# Calculated Fermi velocity and density of states near the Fermi level of elemental crystals

The calculations covered 12 elemental crystals. They were done in the unnamed code with PBEsol. The table records the Fermi velocity and density of states near the Fermi level for each.

\begin{tabular}{lrrr}
\hline
crystal & structure & mean Fermi velocity (×10⁵ m/s) & DOS within 0.2 eV of the Fermi level (states/eV per atom) \\
\hline
Sn & fcc & 15.04 & 0.530 \\
Ge & I4\_1/amd & 13.68 & 0.390 \\
Au & I4/mmm & 13.43 & 0.283 \\
Na & I4/mmm & 10.64 & 0.459 \\
Na & fcc & 10.61 & 0.461 \\
Ga & Cmce & 7.93 & 0.219 \\
Li & R-3m & 7.72 & 0.495 \\
Rb & I4/mmm & 7.32 & 0.887 \\
Ru & Fmm2 & 5.90 & 0.776 \\
Pd & I4/mmm & 4.23 & 1.500 \\
La & I4/mmm & 4.08 & 1.939 \\
Fe & fcc & 3.80 & 1.615 \\
\hline
\end{tabular}

The highest Fermi velocity belonged to Sn. It came to 15.04 ×10⁵ m/s. The lowest belonged to Fe, at 3.80 ×10⁵ m/s. Density of states near the Fermi level and Fermi velocity tended to move in opposite directions. A higher density of states near the Fermi level usually came with a lower Fermi velocity. Compare Sn with Ga. The density of states near the Fermi level of Sn was 0.530 states/eV per atom, that of Ga was 0.219 states/eV per atom. The Fermi velocity came to 15.04 ×10⁵ m/s and 7.93 ×10⁵ m/s. So the Fermi velocity of Sn was higher, against the tendency.